For 8 crystals that contain selenium, volume per atom and density of states near the Fermi level were calculated with r2SCAN, using the unnamed code. The results are collected below.

```
crystal     structure  volume per atom (Å³)  DOS within 0.2 eV of the Fermi level (states/eV per atom)
SnSe        CsCl type                 24.68                                                       0.46
Ag4TeSe5         I4/m                 21.84                                                       0.49
Cu2GeSe3         Imm2                 21.57                                                       0.13
GeSe        CsCl type                 20.71                                                       0.56
FeCu3Se2S2       Cmm2                 19.98                                                       0.39
TiSe             Pnma                 17.52                                                       0.53
TiSe        NiAs type                 17.16                                                       0.65
Ti2SeS          P-6m2                 15.95                                                       0.60
```

Crystals with higher densities of states near the Fermi level mostly have smaller volumes per atom. SnSe and Cu2GeSe3 go against this. SnSe has the higher density of states near the Fermi level (0.46 states/eV per atom against 0.13 states/eV per atom), yet its volume per atom, 24.68 Å³, is larger than that of Cu2GeSe3, 21.57 Å³. Splitting the table by whether the crystals contain titanium gives a mean volume per atom of 16.88 Å³ for those 3 and 21.76 Å³ for the others.